**Computed density, mean nearest-neighbour distance and formation energy across crystals of space group P3m1**

Listed below are the density, mean nearest-neighbour distance and formation energy of 12 crystals of space group P3m1. The numbers come from calculations with PBEsol as the method and GPAW 26.7.0 as the code. Mean atomic masses were worked out from the formulas and do not depend on the method of calculation. These results say nothing about whether every crystal listed can be made. Some are known only from calculations.

| crystal | density (g/cm³) | mean nearest-neighbour distance (Å) | mean atomic mass (u) | formation energy (eV/atom) |
|---|---|---|---|---|
| Ge3Sn2C7 | 5.962 | 1.803 | 44.9 | 0.998 |
| Al2In4Sb3As3 | 5.198 | 2.624 | 91.9 | -0.155 |
| Cu2IF | 6.077 | 2.229 | 68.2 | -0.443 |
| In6SbAs5 | 5.643 | 2.642 | 98.8 | -0.172 |
| HfNb5Ge3C3 | 7.344 | 2.266 | 74.7 | 0.169 |
| Zr2Si3C5 | 4.312 | 1.959 | 32.7 | -0.053 |
| ZrTaC2 | 10.461 | 2.257 | 74.0 | -0.844 |
| Hf3Nb3Al2C4 | 9.007 | 2.322 | 76.3 | -0.735 |
| ZnCd2Te2S | 5.586 | 2.579 | 96.2 | -0.441 |
| CdCu3S4 | 4.806 | 2.265 | 53.9 | -0.264 |
| Hg2AsF | 9.026 | 2.484 | 123.8 | -0.378 |
| CuAgAuBi | 12.475 | 2.724 | 144.3 | 0.262 |

As a rule, where the mean nearest-neighbour distance is larger, the mean atomic mass is higher too. The tendency does not hold for Al2In4Sb3As3 compared with Hg2AsF. With 2.624 Å its mean nearest-neighbour distance is larger than the 2.484 Å of Hg2AsF, while its mean atomic mass of 91.9 u is lower than 123.8 u.